Results for crystals that contain rhenium: volume per atom, net spin moment per atom and density

This table holds calculated volume per atom, net spin moment per atom and density for 9 crystals that contain rhenium. The calculations used r2SCAN and were run in the unnamed plane-wave code.

| crystal | volume per atom (Å³) | net moment per atom (μB) | density (g/cm³) |
|---|---|---|---|
| MnHg2ReO6 (Fm-3m) | 12.14 | 0.4 | 10.098 |
| Th2FeReB8 (Amm2) | 10.98 | 0.2 | 9.993 |
| InAgPdRe (F-43m) | 17.01 | 0.6 | 12.575 |
| CrReO4 (P-43m) | 13.96 | 0.8 | 5.991 |
| SrReTeO6 (P312) | 14.77 | 0.1 | 6.214 |
| SrReF6 (R-3m) | 13.53 | 0.4 | 5.952 |
| RePbF6 (R-3m) | 13.85 | 0.4 | 7.604 |
| Mn2CdReGe2 (Cccm) | 17.81 | 1.2 | 8.605 |
| Mn3Cd2Re3Ge4 (Cmmm) | 17.68 | 0.9 | 9.696 |

Where the net spin moment per atom is larger, the volume per atom is mostly larger too. An exception: MnHg2ReO6 has a larger net spin moment per atom than SrReTeO6 (0.4 μB against 0.1 μB), yet its volume per atom of 12.14 Å³ is smaller than the 14.77 Å³ of SrReTeO6. Mn2CdReGe2 and Th2FeReB8 mark the two ends of the volume per atom range. The value is 17.81 Å³ for Mn2CdReGe2 and 10.98 Å³ for Th2FeReB8.